Results for crystals that contain bismuth: density and volume per atom

We calculate density and volume per atom for 11 crystals that contain bismuth with PBE, using VASP, and list them below. Mean atomic masses come from the chemical formulas, not from the calculations.

| crystal | mean atomic mass (u) | density (g/cm³) | volume per atom (Å³) |
|---|---|---|---|
| Bi2O (I4/mmm) | 145 | 9.604 | 25.0 |
| SnBi4Te (P4/nmm) | 180 | 8.598 | 34.8 |
| BiTe2 (cubic Laves) | 155 | 8.315 | 30.9 |
| AlBiO3 (R3c) | 57 | 8.258 | 11.4 |
| BiTe (NiAs type) | 168 | 7.896 | 35.4 |
| CaCu4Bi (P-6m2) | 84 | 7.424 | 18.8 |
| Bi4Te3 (P-43m) | 174 | 7.368 | 39.2 |
| Cu2BiS2 (I4/mmm) | 80 | 7.323 | 18.1 |
| BiBrO (P4/nmm) | 102 | 7.200 | 23.4 |
| NaTi3Bi2 (P6/mmm) | 97 | 6.627 | 24.4 |
| Sr3Bi (Fm-3m) | 118 | 4.664 | 42.0 |

Of all entries, Sr3Bi has the largest volume per atom, 42.0 Å³, and AlBiO3 the smallest, 11.4 Å³. Crystals with a larger volume per atom tend to have a higher mean atomic mass as well.

Exceptions exist, among them Sr3Bi and SnBi4Te. The volume per atom of Sr3Bi is larger (42.0 Å³ versus 34.8 Å³), while its mean atomic mass is lower (118 u versus 180 u). The mean volume per atom is 35.1 Å³ for the 4 crystals that contain tellurium and 23.3 Å³ for all others.